The table lists the mean nearest-neighbour distance, density of states near the Fermi level and formation energy of 11 crystals of space group P6/mmm, calculated with HSE06 in the unnamed plane-wave code.

```
crystal	mean nearest-neighbour distance (Å)	DOS within 0.2 eV of the Fermi level (states/eV per atom)	formation energy (eV/atom)
Cu2W	2.469	0.5	0.54
Cu2Mo	2.461	0.7	0.40
TaCu2	2.512	0.2	0.08
TiCu2	2.481	0.6	-0.03
Al3Mo4	2.537	0.5	-0.11
SrGa2Ag3	2.848	0.4	-0.24
Ta4Al3	2.643	0.6	-0.27
Nb4Al3	2.617	0.6	-0.35
Ti4Al3	2.567	0.4	-0.38
SrGa2Au3	2.800	0.4	-0.48
SrGa2Pt3	2.685	0.2	-1.01
```

The values of formation energy span from 0.54 eV/atom for Cu2W down to -1.01 eV/atom for SrGa2Pt3. A larger mean nearest-neighbour distance mostly goes with a lower formation energy in this table. Compared with Ti4Al3, SrGa2Ag3 goes against the tendency. Its mean nearest-neighbour distance is larger (2.848 Å against 2.567 Å), but its formation energy is higher (-0.24 eV/atom against -0.38 eV/atom). Averaged over the 4 crystals that contain copper, the formation energy is 0.25 eV/atom. The remaining crystals average -0.41 eV/atom.